For 15 crystals that contain tantalum we calculated the density, density of states near the Fermi level and mean nearest-neighbour distance with rVV10 in VASP. The values are set out in the following table.

```json
[
  {"crystal": "ZrTaNb2N4 (P3m1)", "density (g/cm³)": 9.32, "DOS within 0.2 eV of the Fermi level (states/eV per atom)": 0.232, "mean nearest-neighbour distance (Å)": 2.243},
  {"crystal": "TaC (rock salt)", "density (g/cm³)": 13.96, "DOS within 0.2 eV of the Fermi level (states/eV per atom)": 0.328, "mean nearest-neighbour distance (Å)": 2.256},
  {"crystal": "TaMo2CN2 (P-6m2)", "density (g/cm³)": 10.59, "DOS within 0.2 eV of the Fermi level (states/eV per atom)": 0.334, "mean nearest-neighbour distance (Å)": 2.221},
  {"crystal": "TaSnSe2S2 (P-3m1)", "density (g/cm³)": 6.21, "DOS within 0.2 eV of the Fermi level (states/eV per atom)": 0.409, "mean nearest-neighbour distance (Å)": 2.630},
  {"crystal": "TaReMoP3 (Amm2)", "density (g/cm³)": 10.09, "DOS within 0.2 eV of the Fermi level (states/eV per atom)": 0.448, "mean nearest-neighbour distance (Å)": 2.492},
  {"crystal": "TaNbN (P3m1)", "density (g/cm³)": 11.34, "DOS within 0.2 eV of the Fermi level (states/eV per atom)": 0.450, "mean nearest-neighbour distance (Å)": 2.202},
  {"crystal": "TaNbSi (P3m1)", "density (g/cm³)": 9.21, "DOS within 0.2 eV of the Fermi level (states/eV per atom)": 0.495, "mean nearest-neighbour distance (Å)": 2.573},
  {"crystal": "TaFeTe2Se2 (P-6m2)", "density (g/cm³)": 7.54, "DOS within 0.2 eV of the Fermi level (states/eV per atom)": 0.639, "mean nearest-neighbour distance (Å)": 2.642},
  {"crystal": "TaMoTe3S (P3m1)", "density (g/cm³)": 7.58, "DOS within 0.2 eV of the Fermi level (states/eV per atom)": 0.681, "mean nearest-neighbour distance (Å)": 2.707},
  {"crystal": "TaMnTe2Se2 (P-6m2)", "density (g/cm³)": 7.29, "DOS within 0.2 eV of the Fermi level (states/eV per atom)": 0.712, "mean nearest-neighbour distance (Å)": 2.675},
  {"crystal": "TaMo (Cmmm)", "density (g/cm³)": 13.29, "DOS within 0.2 eV of the Fermi level (states/eV per atom)": 0.757, "mean nearest-neighbour distance (Å)": 2.785},
  {"crystal": "TaReTeSe3 (P3m1)", "density (g/cm³)": 8.70, "DOS within 0.2 eV of the Fermi level (states/eV per atom)": 0.766, "mean nearest-neighbour distance (Å)": 2.632},
  {"crystal": "TaCoTe2Se2 (P-6m2)", "density (g/cm³)": 7.63, "DOS within 0.2 eV of the Fermi level (states/eV per atom)": 0.800, "mean nearest-neighbour distance (Å)": 2.619},
  {"crystal": "Ta2Al3Co (R-3m)", "density (g/cm³)": 9.31, "DOS within 0.2 eV of the Fermi level (states/eV per atom)": 0.824, "mean nearest-neighbour distance (Å)": 2.617},
  {"crystal": "TaNb (CsCl type)", "density (g/cm³)": 12.21, "DOS within 0.2 eV of the Fermi level (states/eV per atom)": 1.494, "mean nearest-neighbour distance (Å)": 2.892}
]
```

The data suggest that the mean nearest-neighbour distance is generally larger for crystals with a higher density of states near the Fermi level. This does not hold for every pair. Ta2Al3Co has the higher density of states near the Fermi level (0.824 states/eV per atom against 0.681 states/eV per atom for TaMoTe3S), yet its mean nearest-neighbour distance is smaller: 2.617 Å against 2.707 Å. Another exception concerns TaNbN and TaC. Although TaNbN has the higher density of states near the Fermi level of the two, 0.450 states/eV per atom as opposed to 0.328 states/eV per atom, its mean nearest-neighbour distance of 2.202 Å is smaller than the 2.256 Å found for TaC. Averaged over the 3 crystals that contain nitrogen, the density of states near the Fermi level is 0.339 states/eV per atom. For the others the mean is 0.696 states/eV per atom.

The calculations do not indicate which of these crystals can be made. Some have so far been described only on paper.